## Minimum direct gaps, calculated for crystals that contain chlorine

The table lists the minimum direct gaps of 8 crystals that contain chlorine, calculated with LDA in Quantum ESPRESSO. All structures were relaxed with r2SCAN before these calculations. Mean atomic masses are given for reference and follow from the formulae.

<table>
<tr><th>crystal</th><th>mean atomic mass (u)</th><th>minimum direct gap (eV)</th></tr>
<tr><td>Ba4ClF7 (Pm)</td><td>59.81</td><td>5.64</td></tr>
<tr><td>Ca4ClF7 (Pm)</td><td>27.40</td><td>5.56</td></tr>
<tr><td>KClO3 (P2_1/m)</td><td>24.51</td><td>5.37</td></tr>
<tr><td>BaCl2 (Pnma)</td><td>69.41</td><td>4.78</td></tr>
<tr><td>Ca4Cl5F3 (P-43m)</td><td>32.88</td><td>4.77</td></tr>
<tr><td>AgCl (rock salt)</td><td>71.66</td><td>2.75</td></tr>
<tr><td>Cs2SnCl6 (Fm-3m)</td><td>66.36</td><td>2.47</td></tr>
<tr><td>Cs2PbCl6 (Fm-3m)</td><td>76.19</td><td>1.23</td></tr>
</table>

On the whole, the mean atomic mass falls as the minimum direct gap rises. Ba4ClF7 and KClO3 run against this: Ba4ClF7 has the larger minimum direct gap (5.64 eV against 5.37 eV), yet its mean atomic mass is higher, 59.81 u against 24.51 u. BaCl2 and Ca4Cl5F3 have nearly the same minimum direct gap (4.78 eV and 4.77 eV) but clearly different mean atomic mass: 69.41 u against 32.88 u. Of all the entries, Ba4ClF7 has the largest minimum direct gap, at 5.64 eV. The smallest minimum direct gap, 1.23 eV, is found for Cs2PbCl6.